We calculate the mean nearest-neighbour distances of 9 crystals of space group P3m1 that contain phosphorus with r2SCAN, running the unnamed code, and collect the results in this table. The mean atomic mass does not come from the calculations. It follows directly from the formula.

| crystal | mean nearest-neighbour distance (Å) | mean atomic mass (u) |
|---|---|---|
| Al6Sb2As3P | 2.628 | 55 |
| Al6SbP5 | 2.397 | 37 |
| AlInSbP | 2.564 | 74 |
| In6Sb2AsP3 | 2.619 | 92 |
| Ga3AsP2 | 2.373 | 58 |
| In3AsP2 | 2.571 | 80 |
| AlGaBP3 | 2.171 | 33 |
| Al3AsP2 | 2.385 | 36 |
| Ga6SbAs3P2 | 2.429 | 69 |

Crystals with a larger mean nearest-neighbour distance mostly have a higher mean atomic mass as well. Al6Sb2As3P breaks the pattern relative to AlInSbP. Its mean nearest-neighbour distance is larger (2.628 Å against 2.564 Å), while its mean atomic mass is lower (55 u against 74 u). At 2.628 Å, the mean nearest-neighbour distance of Al6Sb2As3P is the largest in the table. AlGaBP3 sits at the other end with 2.171 Å.